This table holds calculated defect formation energy, maximum shift of a host atom and outward shift of the neighbours for 16 point defects in crystals that contain zinc. The calculations used PET-MAD-S 1.6+D3(BJ) and were run in UPET 0.3.1.

| crystal | crystal structure | defect | defect formation energy (eV) | max. shift of a host atom (Å) | mean outward shift of neighbours (Å) |
|---|---|---|---|---|---|
| Zn2SeS | R3m | S-on-Se antisite, cell of 28 atoms | -0.431 | 0.081 | -0.08 |
| ZnHgSeS | P3m1 | S-on-Se antisite (next to 4 Zn), cell of 32 atoms | -0.281 | 0.076 | -0.07 |
| Zn2SiGeAs4 | I-4 | Si-on-Ge antisite, cell of 40 atoms | -0.208 | 0.061 | -0.06 |
| ZnCd2HgTe4 | P3m1 | Hg-on-Cd antisite (site 2 of 2), cell of 32 atoms | 0.719 | 0.027 | 0.01 |
| Mg2Zn3S5 | R3m | Zn-on-Mg antisite (site 2 of 2), cell of 30 atoms | 1.300 | 0.080 | -0.08 |
| TiZn | CsCl type | Ti vacancy, cell of 31 atoms | 1.354 | 0.209 | -0.21 |
| ZnSnSe2 | R3m | Sn vacancy, cell of 27 atoms | 1.709 | 0.208 | 0.02 |
| ZnPbTeSe | R3m | Se vacancy, cell of 27 atoms | 1.962 | 1.404 | -0.89 |
| ZnCdTe2 | Cm | Zn vacancy (site 1 of 2), cell of 31 atoms | 2.349 | 0.239 | -0.17 |
| MgZn6Te7 | R3m | Zn vacancy (site 5 of 6), cell of 41 atoms | 2.525 | 0.196 | -0.15 |
| Zn5CdTe6 | Cm | Te vacancy (site 1 of 6), cell of 23 atoms | 3.587 | 1.141 | -0.09 |
| ZnTe | Imm2 | Te vacancy, −3% biaxial strain in the (110) plane, cell of 31 atoms | 3.589 | 0.885 | -0.17 |
| Mg3Zn2S5 | I4/mmm | S vacancy (next to 5 Mg and 1 Zn), cell of 49 atoms | 3.591 | 0.251 | 0.23 |
| ZnCd2HgS4 | P3m1 | Zn vacancy, cell of 31 atoms | 4.062 | 0.229 | -0.03 |
| Zn6SeS5 | P3m1 | S vacancy (site 2 of 5), cell of 35 atoms | 4.251 | 0.580 | -0.29 |
| ZnS | R3m | S-on-Zn antisite (site 5 of 5), cell of 30 atoms | 6.598 | 0.319 | 0.13 |

At the top of the defect formation energy range is the S-on-Zn antisite in ZnS with 6.598 eV, and at the bottom is the S-on-Se antisite in Zn2SeS with -0.431 eV. The defect formation energy and the maximum shift of a host atom tend to move together in this set: crystals with a higher defect formation energy usually have a larger maximum shift of a host atom. Against this trend, the Zn vacancy in ZnCd2HgS4 has a maximum shift of a host atom of 0.229 Å, which is smaller than the 1.404 Å of the Se vacancy in ZnPbTeSe, although its defect formation energy of 4.062 eV is higher than the 1.962 eV of the Se vacancy in ZnPbTeSe.

The defects are neutral, and their energies are for atoms exchanged with the pure elements.